Elastic constant C44 and transverse speed of sound for crystals of three elements: calculated values

The table below lists elastic constant C44 and transverse speed of sound for 7 crystals of three elements, all calculated with PBEsol+SOC in the unnamed code.

```
crystal     structure  C44 (GPa)  transverse speed of sound (km/s)
CsMgBi         P4/nmm        6.8                              1.38
GaAuTe2         I-42d       27.3                              1.66
LiMgBi   half-Heusler       21.8                              1.65
InAuTe2         I-42d       22.2                              1.48
KMgBi          P4/nmm        9.8                              1.67
MgCuBi   half-Heusler       32.7                              1.96
LaClO          P4/nmm       32.8                              2.62
```

The transverse speed of sound runs from 1.38 km/s for CsMgBi up to 2.62 km/s for LaClO. On the whole, the transverse speed of sound follows the elastic constant C44: a crystal with a higher elastic constant C44 usually has a higher transverse speed of sound. The tendency does not hold for InAuTe2 and KMgBi. The elastic constant C44 is 22.2 GPa for InAuTe2 and 9.8 GPa for KMgBi, while the transverse speed of sound is 1.48 km/s and 1.67 km/s respectively, so the transverse speed of sound of InAuTe2 is lower. Compare MgCuBi and LaClO: almost equal in elastic constant C44 (32.7 GPa against 32.8 GPa), but well apart in transverse speed of sound (1.96 km/s against 2.62 km/s).